Calculations with PBEsol, run in GPAW, provide the minimum direct gaps of the 12 crystals of three elements in the table below. A relaxation with PBE precedes these calculations and supplies the structures. We take the mean atomic mass from the chemical formula. No calculation is needed for it.

```
crystal                    mean atomic mass (u)  minimum direct gap (eV)
Rb2SnBr6 (Fm-3m)                          85.45                     1.21
HfAg4S4 (I-42m)                           82.02                     1.43
YTaO4 (Cmmm)                              55.64                     2.48
Ta3VO10 (Amm2)                            53.84                     1.74
W2TeO9 (Cmmm)                             53.27                     1.30
SrZrO3 (cubic perovskite)                 45.37                     3.54
HfSiO4 (P-3m1)                            45.10                     3.98
GeSnO4 (P2/c)                             42.56                     1.17
Sc2GaN3 (P-3m1)                           33.61                     1.97
LiNbO3 (R-3c)                             29.57                     2.55
Ti3GeO8 (Cmmm)                            28.69                     1.42
LiMgP (P-62m)                             20.74                     0.55
```

The data give no clear link between the minimum direct gap and the mean atomic mass.